**Results for films that contain tungsten (mean nearest-neighbour distance and density of states near the Fermi level)**

What follows are calculated mean nearest-neighbour distance and density of states near the Fermi level for 11 films that contain tungsten. I did the calculations in CP2K at the PBE level.

```
crystal       crystal structure                     film  mean nearest-neighbour distance (Å)  DOS within 0.2 eV of the Fermi level (states/eV per atom)
NbW(100)                      –  10 Å, Nb at the surface                                2.714                                                        1.2
TaNb2W3(100)                  –  10 Å, Ta at the surface                                2.709                                                        1.2
NiW2(001)                I4/mmm                    8.3 Å                                2.471                                                        1.1
NbW2(001)                I4/mmm                   19.4 Å                                2.730                                                        1.0
ReW2(001)                  Fmmm                   13.3 Å                                2.676                                                        0.9
W2Mo(001)                     –   14 Å, W at the surface                                2.691                                                        0.8
TiRu2W(110)              P4/mmm                    6.3 Å                                2.628                                                        0.8
WGe2(001)                I4/mmm                    8.3 Å                                2.696                                                        0.7
TaWO4(100)                 Cmmm                   10.5 Å                                1.969                                                        0.5
TiWO4(001)                 P2/c                    7.3 Å                                1.889                                                        0.4
WP2(010)                 Cmc2_1                   11.1 Å                                2.291                                                        0.4
```

I see a general trend: a higher density of states near the Fermi level usually comes with a larger mean nearest-neighbour distance. I'd point out NiW2(001) and WGe2(001) as a counterexample. NiW2(001) has a density of states near the Fermi level of 1.1 states/eV per atom and WGe2(001) one of 0.7 states/eV per atom, while their mean nearest-neighbour distances are 2.471 Å and 2.696 Å, so the mean nearest-neighbour distance of NiW2(001) is smaller. I get the largest mean nearest-neighbour distance for NbW2(001) (2.730 Å) and the smallest mean nearest-neighbour distance for TiWO4(001) (1.889 Å).